Computed distance to the site's neighbours, change in volume per atom and maximum gap near the Fermi level of point defects in crystals that contain oxygen

Calculated distance to the site's neighbours, change in volume per atom and maximum gap near the Fermi level of 12 point defects in crystals that contain oxygen are collected in the table. All values were obtained with vdW-DF-cx in SIESTA.

```
crystal	crystal structure	defect	mean distance to neighbours (Å)	change in volume (%)	max. gap near the Fermi level (eV)
La2O3	Ia-3	Sc-doped, cell of 40 atoms	2.203	-2.51	3.4
MgZn3O4	Pm	8.33% Al	1.824	0.28	1.4
MgRh2O4	spinel	Ir-doped, cell of 28 atoms	2.067	0.44	0.8
ScGaCu2O4	P-3m1	Zn-doped, cell of 32 atoms	2.116	0.55	1.5
Ta2O5	Cmmm	5% N	1.936	0.59	1.2
NbVMoO8	Cm	12.5% F	2.103	1.60	0.7
SrTiO3	Imma	16.7% F	2.128	2.61	2.3
TiSiO4	I-4	Al-doped, cell of 24 atoms	1.771	3.04	4.2
Zn3AlInO6	R3m	4.17% Cl	2.357	3.05	1.3
Hf3SnO8	Immm	Bi-doped, cell of 24 atoms	2.231	3.28	1.0
Cd4SiGeO8	P3m1	12.5% F	1.693	3.55	0.5
SrBi2O4	C2/m	6.25% S	2.517	9.50	2.0
```

Across these crystals, the distance to the site's neighbours does not follow the maximum gap near the Fermi level in any clear way. Of the crystals in the table, Al-doped TiSiO4 has the largest maximum gap near the Fermi level (4.2 eV) and Cd4SiGeO8 with 12.5% F the smallest maximum gap near the Fermi level (0.5 eV).